Overview of the calculated maximum atomic spin moments of crystals that contain oxygen

The table collects the calculated maximum atomic spin moments of 14 crystals that contain oxygen, obtained with revPBE as implemented in SIESTA. No calculation is required for the mean atomic mass, which is determined by the formula.

| crystal | mean atomic mass (u) | max. spin moment of an atom (μB) |
|---|---|---|
| BaSrRu2O6 (Imm2) | 52.31 | 1.25 |
| BiFeO3 (R3c) | 62.56 | 4.01 |
| CaMnO3 (Pnma) | 28.60 | 2.76 |
| La2CuSnO6 (R-3) | 55.61 | 0.00 |
| FeNiO3 (R32) | 32.51 | 2.99 |
| Sr2MnCoO5 (P4/mmm) | 41.01 | 3.17 |
| SrCaRu2O6 (Imm2) | 42.58 | 1.28 |
| Sr2ZrRuO6 (I4/m) | 46.35 | 1.37 |
| BaCo2AsPO8 (R3) | 37.62 | 2.60 |
| Ca2NbRuO6 (I4/m) | 37.01 | 0.75 |
| ZnCuO2 (P-4m2) | 40.23 | 0.53 |
| SrRu2PbO6 (Imm2) | 59.30 | 1.21 |
| Ba2ZrRuO6 (Fm-3m) | 56.29 | 1.36 |
| Sr2VO4 (I4/mmm) | 41.45 | 0.84 |

The largest maximum atomic spin moment in the table is found for BiFeO3 (4.01 μB), and the smallest maximum atomic spin moment for La2CuSnO6 (0.00 μB). When the crystals are compared by mean atomic mass, no consistent pattern in the maximum atomic spin moment emerges. A similar mean atomic mass does not imply a similar maximum atomic spin moment, as shown by Sr2MnCoO5 (41.01 u, 3.17 μB) and ZnCuO2 (40.23 u, 0.53 μB).